# Calculated electron affinity, ionisation energy and minimum direct gap of films with (11-20) faces that contain selenium

GPAW was used with PBE to calculate the electron affinity, ionisation energy and minimum direct gap of 12 films with (11-20) faces that contain selenium. The table gives the results. Before these calculations, the structures had been relaxed with PBEsol.

```
crystal             crystal structure    film  electron affinity (eV)  ionisation energy (eV)  minimum direct gap (eV)
Hg2TeSe(11-20)                    R3m  11.2 Å                    4.62                    5.01                     0.39
Sn2TeSe(11-20)                   R-3m   8.6 Å                    3.93                    4.49                     0.62
SnPbSe2(11-20)                   R-3m   8.5 Å                    3.71                    4.53                     0.84
GeSe(11-20)                       R3m   7.8 Å                    3.96                    4.71                     0.84
SnPbSeS(11-20)                    R3m   8.4 Å                    3.52                    4.45                     1.04
NaBiSe2(11-20)                    R3m   9.8 Å                    3.81                    5.18                     1.41
Cd3TeSe2(11-20)                  P3m1   8.8 Å                    4.09                    5.52                     1.42
Zn4HgTe2Se3(11-20)                R3m   8.3 Å                    3.84                    5.30                     1.45
NaBiSeS(11-20)                    R3m   8.2 Å                    3.11                    4.78                     1.84
ScTlSe2(11-20)                   R-3m   3.9 Å                    3.49                    5.47                     1.98
Zn2TeSe(11-20)                   P3m1   8.3 Å                    3.50                    5.49                     1.99
MgHg2SeS2(11-20)                 P3m1   4.2 Å                    3.47                    5.94                     2.47
```

The minimum direct gap ranges from 0.39 eV for Hg2TeSe(11-20) to 2.47 eV for MgHg2SeS2(11-20). Crystals with a larger electron affinity mostly have a smaller minimum direct gap. Cd3TeSe2(11-20) and SnPbSe2(11-20) break the tendency. With 4.09 eV, the electron affinity of Cd3TeSe2(11-20) is larger than the 3.71 eV of SnPbSe2(11-20). Its minimum direct gap, 1.42 eV, is larger than the 0.84 eV of SnPbSe2(11-20).